This table covers 6 crystals of space group P-6m2. Their Fermi velocities were calculated with PBE using FLEUR. Being fixed by the formula, the mean atomic mass is listed for reference and was not calculated.

```
crystal	mean Fermi velocity (×10⁵ m/s)	mean atomic mass (u)
NbMoN2	3.832	54.2
GaIr2Pb	4.054	165.3
Al2CoCu	4.201	44.1
GaIr2Bi	6.070	165.8
GaIr2Sb	7.336	144.0
GaIr2As	7.445	132.3
```

No clear relation between Fermi velocity and mean atomic mass appears in this table. Replacing one element by the next in its group lowers the Fermi velocity at each step: GaIr2As 7.445 ×10⁵ m/s, GaIr2Sb 7.336 ×10⁵ m/s, GaIr2Bi 6.070 ×10⁵ m/s. GaIr2As shows the highest Fermi velocity in the table (7.445 ×10⁵ m/s), while NbMoN2 shows the lowest (3.832 ×10⁵ m/s).